Calculated formation energy, Fermi velocity and density are given for 10 crystals of space group Pmmm that contain germanium. The calculations were done with r2SCAN in VASP.

| crystal | formation energy (eV/atom) | mean Fermi velocity (×10⁵ m/s) | density (g/cm³) |
|---|---|---|---|
| W2SiGe | 0.4310 | 6.696 | 13.02 |
| Hf2SiGe | −0.4618 | 5.314 | 10.48 |
| ZrTaSiGe | −0.3300 | 6.253 | 8.90 |
| ZrHfSiGe | −0.5317 | 4.944 | 8.32 |
| ZrMoSiGe | −0.1982 | 5.867 | 7.21 |
| ZrNbSiGe | −0.4126 | 5.590 | 6.77 |
| TiVGe2 | −0.2829 | 3.963 | 6.71 |
| V2SiGe | −0.1875 | 4.465 | 6.25 |
| Zr2SiGe | −0.6024 | 4.772 | 6.24 |
| ZrTiSiGe | −0.5212 | 3.852 | 5.82 |

A tendency is seen between density and Fermi velocity. Where the density is higher, the Fermi velocity is mostly higher too. Hf2SiGe is an exception. Its density is higher than that of ZrMoSiGe (10.48 g/cm³ against 7.21 g/cm³). Yet its Fermi velocity, 5.314 ×10⁵ m/s, is lower than that of ZrMoSiGe, 5.867 ×10⁵ m/s. At the top of the range in density stands W2SiGe, with 13.02 g/cm³. At the bottom stands ZrTiSiGe, with 5.82 g/cm³. For ZrNbSiGe, the density is 6.77 g/cm³, and for TiVGe2, 6.71 g/cm³. These are nearly the same. The Fermi velocity values, 5.590 ×10⁵ m/s and 3.963 ×10⁵ m/s, are not.